Calculated minimum direct gap and effective electron mass for crystals that contain copper

We calculated the minimum direct gap and effective electron mass of 8 crystals that contain copper with PBE. The runs were done in VASP. The table below collects the results.

```
crystal	minimum direct gap (eV)	electron mass (mₑ)
KCuTe2H2 (Pm)	0.93	0.278
Al3Ga2CuO8 (P1)	0.63	0.623
AlGaCu2O4 (P-3m1)	1.94	0.522
CuScO2 (P3m1)	1.37	0.480
BaCu2SnSe4 (Ama2)	0.43	0.121
CuHgSBr (Pmma)	0.49	0.273
MgHfCu2Te4 (I-4)	1.32	0.522
Cu2HgI4 (I-42m)	0.57	0.183
```

Crystals with a larger minimum direct gap tend to have a larger effective electron mass. The trend is not strict. The trend does not hold for CuScO2 and Al3Ga2CuO8. CuScO2 has a minimum direct gap of 1.37 eV, which is larger than the 0.63 eV of Al3Ga2CuO8. Its effective electron mass of 0.480 mₑ is still smaller than the 0.623 mₑ of Al3Ga2CuO8. We separate the 3 crystals that contain oxygen from the rest. Their mean minimum direct gap is 1.31 eV, against 0.75 eV for the others. The minimum direct gap spans from 0.43 eV for BaCu2SnSe4 to 1.94 eV for AlGaCu2O4.